## Films that contain silver: calculated density of states near the Fermi level and work function

The following table summarises the density of states near the Fermi level and work function of 7 films that contain silver, each calculated with r2SCAN+rVV10 as implemented in VASP 6.6.1. The geometries entering these calculations come from a prior relaxation with PBE.

\begin{tabular}{lrrrr}
\hline
crystal & crystal structure & film & DOS within 0.2 eV of the Fermi level (states/eV per atom) & work function (eV) \\
\hline
Ag3Sn(100) & Pmmn & 7.3 Å & 0.303 & 4.491 \\
Mg4CdAg5(110) & P4/mmm & 7.1 Å & 0.342 & 4.159 \\
Li2AgSn(110) & F-43m & 9.3 Å & 0.388 & 4.291 \\
AgAuBi(111) & – & 8 Å, Ag at the surface & 0.437 & 4.623 \\
LiMg2Ag(110) & Heusler & 11.8 Å & 0.455 & 3.970 \\
CaAg(001) & Cmcm & 7.0 Å & 0.519 & 3.340 \\
ScAg(110) & CsCl type & 7.3 Å & 1.088 & 3.667 \\
\hline
\end{tabular}

Looking down the table, one sees that the work function mostly runs opposite to the density of states near the Fermi level: crystals with a higher density of states near the Fermi level usually have a smaller work function. The trend does not hold for AgAuBi(111) and Mg4CdAg5(110). Although AgAuBi(111) has the higher density of states near the Fermi level of the two (0.437 states/eV per atom against 0.342 states/eV per atom), its work function is larger than that of Mg4CdAg5(110) (4.623 eV against 4.159 eV). Among the crystals in the table, ScAg(110) has the highest density of states near the Fermi level (1.088 states/eV per atom) and Ag3Sn(100) has the lowest density of states near the Fermi level (0.303 states/eV per atom).